The table lists 20 crystals with the rock-salt structure with their Debye temperature and shear modulus. We calculate all values with r2SCAN in GPAW.

```
crystal,elastic Debye temperature (K),shear modulus (GPa)
ZnO,501,71.17
InP,322,41.45
ZrC,716,172.98
YP,447,64.76
NbC,767,210.87
GaAs,278,31.08
LiH,1173,42.75
SrTe,214,22.37
NaI,170,10.11
CsF,167,10.50
SrS,341,35.08
YSb,279,40.15
InN,508,110.07
TaGe,317,73.04
LaBi,194,29.94
PbTe,184,26.57
PtSe,221,37.63
SiSn,269,28.28
ZnTe,231,27.04
YS,389,49.96
```

As a rule, a higher shear modulus comes with a higher Debye temperature. The rule is a tendency, not a law. LiH has a shear modulus of 42.75 GPa and a Debye temperature of 1173 K. TaGe has a higher shear modulus, 73.04 GPa. Its Debye temperature, 317 K, is nonetheless lower. This pair goes against the trend. LiH has the highest Debye temperature in the table, at 1173 K. CsF has the lowest, at 167 K.